Given below are surface energy, band gap and work function of 16 films with (11-20) faces, as calculated with PBE using VASP 6.6.1.

```
crystal           crystal structure    film  surface energy (J/m²)  band gap (eV)  work function (eV)
TiAl4(11-20)                   R-3m   7.3 Å                    1.2          0.000                 3.8
KBiO3(11-20)                   R-3c  12.1 Å                    0.7          0.000                 6.3
AlNi(11-20)                    R-3m   5.5 Å                    1.6          0.000                 4.3
LiSiGe(11-20)                   R3m   9.7 Å                    0.8          0.000                 4.3
VB2(11-20)                   P6/mmm   7.5 Å                    3.1          0.000                 5.2
NiTe2(11-20)              CdI2 type   7.7 Å                    0.5          0.000                 4.6
AgAu(11-20)                    R-3m   8.8 Å                    0.9          0.000                 4.6
Cu2TeSe(11-20)                P-6m2   4.1 Å                    0.1          0.000                 5.0
ZrRuN2(11-20)                  R-3m   6.6 Å                    2.6          0.000                 4.0
ZnCo3Si5(11-20)                P3m1   5.7 Å                    1.5          0.000                 4.7
HfTiH4(11-20)                  R-3m   8.2 Å                    1.6          0.000                 3.1
TaNbC2(11-20)                 P-6m2   7.8 Å                    3.4          0.000                 4.2
GePb2C(11-20)                   R3m   8.2 Å                   -0.1          0.000                 3.8
CrAgSe2(11-20)                  R3m   5.6 Å                    0.5          0.000                 5.0
Ge3C(11-20)                    P3m1   3.6 Å                    0.3          0.000                 4.3
Ti4InSbC2(11-20)              P-6m2   4.8 Å                    1.9          0.000                 4.0
```

Knowing the surface energy of a crystal here says little about its work function. Of all entries, TaNbC2(11-20) has the highest surface energy (3.4 J/m²) and GePb2C(11-20) the lowest (-0.1 J/m²). A mean surface energy of 0.3 J/m² is found for the 3 crystals that contain germanium, against 1.5 J/m² for the rest.